### Calculated maximum shift of a host atom and outward shift of the neighbours of point defects in crystals that contain tungsten

Here we collect the maximum shift of a host atom and outward shift of the neighbours of 16 point defects in crystals that contain tungsten. The values come from calculations with PBE, run in the unnamed code.

```
crystal,crystal structure,defect,max. shift of a host atom (Å),mean outward shift of neighbours (Å)
W3MoSi8,Cmmm,"W vacancy (site 2 of 2), cell of 35 atoms",0.081,-0.045
VWSi2Ge2,Amm2,"V-on-W antisite, cell of 36 atoms",0.041,-0.028
VWMoSi6,Fmm2,"W-on-Si antisite (next to 3 Mo, 5 Si, 1 V and 1 W), cell of 27 atoms",0.189,0.025
TaW2N3,P-6m2,"Ta vacancy, cell of 23 atoms",0.099,0.077
IrWO5,Amm2,"Ir-on-W antisite, cell of 28 atoms",0.504,0.034
WO3,P6/mmm,"W vacancy, cell of 23 atoms",0.672,-0.206
W2MoSeS5,–,"S vacancy (site 3 of 5), sheet, cell of 26 atoms",0.069,-0.013
W2MoN3,P3m1,"N vacancy (site 5 of 6), cell of 47 atoms",0.142,-0.105
Ta3W4,R3,"W-on-Ta antisite, cell of 35 atoms",0.026,-0.011
Ti3Al2W3C4,P-3m1,"W vacancy (3-fold site), cell of 47 atoms",0.089,-0.015
NbWS4,–,"Nb vacancy, sheet, cell of 35 atoms",0.094,0.057
Ti3WC4,R-3m,"W-on-Ti antisite (site 2 of 2), cell of 32 atoms",0.022,-0.008
Zr4WC5,R-3m,"C vacancy (site 2 of 3), cell of 29 atoms",0.095,0.095
WP,Pnma,"W vacancy, cell of 31 atoms",0.163,-0.095
Nb3WSi8,Immm,"Si vacancy (site 1 of 3), cell of 35 atoms",0.106,0.032
Ti3WO8,Cmmm,"O vacancy (site 2 of 3), cell of 23 atoms",0.224,0.204
```

The maximum shift of a host atom is largest for the W vacancy in WO3, at 0.672 Å. It is smallest for the W-on-Ti antisite in Ti3WC4, at 0.022 Å. The outward shift of the neighbours and the maximum shift of a host atom show no clear relation in this table. The mean maximum shift of a host atom is 0.467 Å for the 3 crystals that contain oxygen. It is 0.094 Å for the remaining ones.